Density of states near the Fermi level and Fermi velocity of crystals of space group P-3m1

The following values of the density of states near the Fermi level and Fermi velocity refer to 13 crystals of space group P-3m1 and were obtained from LAK calculations performed with VASP 6.6.1. The calculations start from structures that had already been relaxed at the PBE level.

| crystal | DOS within 0.2 eV of the Fermi level (states/eV per atom) | mean Fermi velocity (×10⁵ m/s) |
|---|---|---|
| LiZnSn2 | 0.29 | 10.1 |
| LiCuSn2 | 0.32 | 9.8 |
| WMoN2 | 0.43 | 7.5 |
| LiNiSn2 | 0.43 | 7.5 |
| CoCu | 0.43 | 6.3 |
| TaMoN2 | 0.40 | 6.1 |
| TaWN2 | 0.41 | 5.9 |
| CrAuTe2 | 0.32 | 5.3 |
| CoPd | 0.70 | 4.2 |
| ZrMoN2 | 0.30 | 3.6 |
| NbBiTe2 | 0.89 | 3.6 |
| LuNbTe2 | 0.39 | 3.2 |
| TaVN2 | 0.40 | 2.9 |

Of all entries, the density of states near the Fermi level is highest for NbBiTe2 and lowest for LiZnSn2, the values being 0.89 states/eV per atom and 0.29 states/eV per atom respectively. Within this table, the density of states near the Fermi level and the Fermi velocity show no clear relation to each other.